**Table of minimum direct gap and electron affinity for films with (11-20) faces**

We calculate the minimum direct gap and electron affinity of 13 films with (11-20) faces with PBE+D3, using CP2K, and collect the results in the table below. A relaxation with PBEsol provides the crystal structures for these calculations.

```
crystal             crystal structure             film  minimum direct gap (eV)  electron affinity (eV)
GaIn4As3P2(11-20)                 R3m            8.4 Å                     1.10                   3.931
Si3GeSn2(11-20)                  P3m1  6.2 Å, H-capped                     1.49                   3.279
MgZn3O4(11-20)                   P3m1            6.5 Å                     1.82                   4.144
AlGaBi2(11-20)                   P3m1            8.9 Å                     0.81                   3.791
Al2InP3(11-20)                   P3m1            4.0 Å                     2.30                   3.889
Al2PN(11-20)                      R3m           10.3 Å                     0.81                   4.109
CsBrF6(11-20)                     R-3            8.0 Å                     3.99                   4.380
Ga2In3As2P3(11-20)                R3m            8.2 Å                     1.33                   3.934
GaIn4As2P3(11-20)                 R3m            6.2 Å                     0.73                   4.596
Mg2ZnS3(11-20)                  P-3m1            7.3 Å                     1.64                   3.690
Cd2TeSe(11-20)                    R3m            8.9 Å                     1.42                   4.024
CdO(11-20)                   wurtzite            7.3 Å                     0.80                   5.163
Ba2Ag2BiP(11-20)                P-6m2            9.4 Å                     0.58                   2.945
```

We find no clear link between minimum direct gap and electron affinity in these data. The electron affinity ranges from 2.945 eV for Ba2Ag2BiP(11-20) to 5.163 eV for CdO(11-20). A nearly equal minimum direct gap (0.81 eV for Al2PN(11-20), 0.80 eV for CdO(11-20)) does not bring a similar electron affinity here, since the values are 4.109 eV and 5.163 eV.